We calculated effective hole mass, density, formation energy and band gap for 7 crystals of space group C2 that contain phosphorus. The method was LDA and the program was CP2K. The results are collected in the table below. The volumes here come from LDA. Such volumes are usually a little too small, so the densities are a little too high.

```
crystal        hole mass (mₑ)  density (g/cm³)  formation energy (eV/atom)  band gap (eV)
Cd2As3P                  0.18            5.704                      -0.034           0.38
Al2Ga4SbAs4P             0.13            4.788                      -0.353           0.62
Al3Ga2InSb4P2            0.12            4.718                      -0.236           0.31
AlGa3In2P6               0.20            4.222                      -0.381           1.45
Mg2Ge2As3P               0.18            4.002                      -0.255           1.03
Mg2Ge2AsP3               0.24            3.405                      -0.277           1.41
BPS2O2                   0.79            2.660                      -1.357           2.34
```

On the whole, a higher density goes with a smaller band gap in this table. A few crystals may not follow this. Not every pair fits. Compare Cd2As3P (density 5.704 g/cm³, band gap 0.38 eV) with Al3Ga2InSb4P2 (density 4.718 g/cm³, band gap 0.31 eV). The density is higher for Cd2As3P, and yet the band gap is larger.